**Crystals of space group Fmm2: Poisson's ratio and Young's modulus**

For 12 crystals of space group Fmm2 we give the Poisson's ratio and Young's modulus. All values were computed with PET-OMAD-S using UPET 0.3.1.

```
crystal,Poisson's ratio,Young's modulus (GPa)
Cs2TeBr3Cl3,0.279,14
Na3As2PI2,0.227,18
Mg2Hg2Te3Se,0.374,29
Mg2Zn2Te3Se,0.329,44
GaInAg2Te4,0.328,47
Ge3Sn,0.324,54
Al4In4Sb7As,0.287,60
Si3Pb,0.311,66
Al2In2SbAs3,0.288,71
Al8Sb7As,0.264,75
Zr3HfGa2,0.285,133
NbWMo5,0.339,239
```

The extremes of Poisson's ratio are Mg2Hg2Te3Se with 0.374 and Na3As2PI2 with 0.227. In this table the Young's modulus and the Poisson's ratio show no clear relation. The 4 crystals that contain arsenic have a mean Poisson's ratio of 0.267. The others average 0.321.